**Crystals that contain copper: calculated band gaps**

Listed below are the calculated band gaps of 9 crystals that contain copper. The calculations were done with r2SCANh in the unnamed plane-wave code. All structures were taken from an earlier relaxation with PBE. The mean atomic mass in the table is not a result of the calculations. It follows directly from the chemical formula.

| crystal | band gap (eV) | mean atomic mass (u) |
|---|---|---|
| GaInCu2O4 (P-3m1) | 1.374 | 47 |
| ZnCdCu2F8 (Cccm) | 3.769 | 38 |
| AlInCu2Se4 (P-3m1) | 1.567 | 73 |
| AlInCu2O4 (P-3m1) | 1.653 | 42 |
| ScInCu2O4 (P-3m1) | 1.644 | 44 |
| AlInCu2S4 (P-3m1) | 2.140 | 50 |
| ZnCdCu2F8 (I422) | 3.867 | 38 |
| ZnCdCu2F8 (Cmme) | 3.721 | 38 |
| NaCuTe (P4/nmm) | 1.778 | 71 |

Looking down the table, one sees that the mean atomic mass mostly runs opposite to the band gap: crystals with a larger band gap usually have a lower mean atomic mass. AlInCu2S4 is an exception to this trend: its band gap is larger than that of AlInCu2O4 (2.140 eV against 1.653 eV), yet its mean atomic mass is higher (50 u against 42 u). The band gap ranges from 1.374 eV for GaInCu2O4 to 3.867 eV for ZnCdCu2F8 (I422).